Each row of the table is one of 7 sheets that contain sulfur, and the columns give the minimum direct gap, effective hole mass and effective electron mass. These numbers were not measured but calculated, with LDA in SIESTA 5.4.2. These calculations did not relax the structures themselves. The structures had already been relaxed with PBE+D3(BJ).

```json
[
  {"crystal": "BiSbS3", "form": "2 layers", "minimum direct gap (eV)": 0.7, "hole mass (mₑ)": 3.97, "electron mass (mₑ)": 0.4},
  {"crystal": "GaInS2", "form": "single layer", "minimum direct gap (eV)": 2.1, "hole mass (mₑ)": 3.49, "electron mass (mₑ)": 0.2},
  {"crystal": "In4Se3S", "form": "2 layers", "minimum direct gap (eV)": 1.1, "hole mass (mₑ)": 1.75, "electron mass (mₑ)": 0.2},
  {"crystal": "Pd3P2S8", "form": "2 layers", "minimum direct gap (eV)": 1.7, "hole mass (mₑ)": 1.14, "electron mass (mₑ)": 2.1},
  {"crystal": "WMoSe3S", "form": "single layer", "minimum direct gap (eV)": 1.6, "hole mass (mₑ)": 0.57, "electron mass (mₑ)": 0.5},
  {"crystal": "PtSnSe2S2", "form": "2 layers", "minimum direct gap (eV)": 0.9, "hole mass (mₑ)": 0.35, "electron mass (mₑ)": 0.5},
  {"crystal": "HfS2", "form": "3 layers", "minimum direct gap (eV)": 1.8, "hole mass (mₑ)": 0.25, "electron mass (mₑ)": 0.4}
]
```

It is natural to ask whether the minimum direct gap and the effective hole mass are linked. For the crystals in this table, there is no clear sign that they are. Among these crystals, the minimum direct gap is largest for GaInS2, where it reaches 2.1 eV. It is smallest for BiSbS3, at 0.7 eV.